**Computed formation energies for crystals that contain phosphorus**

For 11 crystals that contain phosphorus, the following table gives the formation energies as calculated with PBEsol in Quantum ESPRESSO. The mean atomic mass is fixed by the formula, so it is not a calculated result like the rest.

| crystal | mean atomic mass (u) | formation energy (eV/atom) |
|---|---|---|
| Nb2AsPO8 (Pc) | 35 | −2.1310 |
| InPO4 (Cmcm) | 35 | −2.1114 |
| Ca4AsPO (I4mm) | 40 | −1.7520 |
| PdP2 (Pa-3) | 56 | −0.4831 |
| Al4Ga4SbP7 (Pm) | 45 | −0.4234 |
| Al7SbAs5P (R3m) | 51 | −0.3865 |
| Al2In2As3P (Cm) | 67 | −0.3219 |
| GaIn3As3P (Pm) | 84 | −0.2189 |
| AlGaAuP3 (P3m1) | 64 | −0.2102 |
| Cu2PbAsP (P4mm) | 88 | 0.0851 |
| Zn2PH (P-6m2) | 41 | 0.1406 |

- A higher formation energy mostly goes with a higher mean atomic mass here, although the trend is not strict.
- Not all crystals follow this pattern. The formation energy is higher for Zn2PH (0.1406 eV/atom) than for Al2In2As3P (−0.3219 eV/atom), whereas the mean atomic mass of Zn2PH (41 u) is lower than that of Al2In2As3P (67 u).
- Of all the crystals in the table, Zn2PH has the highest formation energy at 0.1406 eV/atom, while Nb2AsPO8 has the lowest formation energy at −2.1310 eV/atom.
- The mean formation energy is −1.9981 eV/atom among the 3 crystals that contain oxygen, compared with −0.2273 eV/atom among the rest.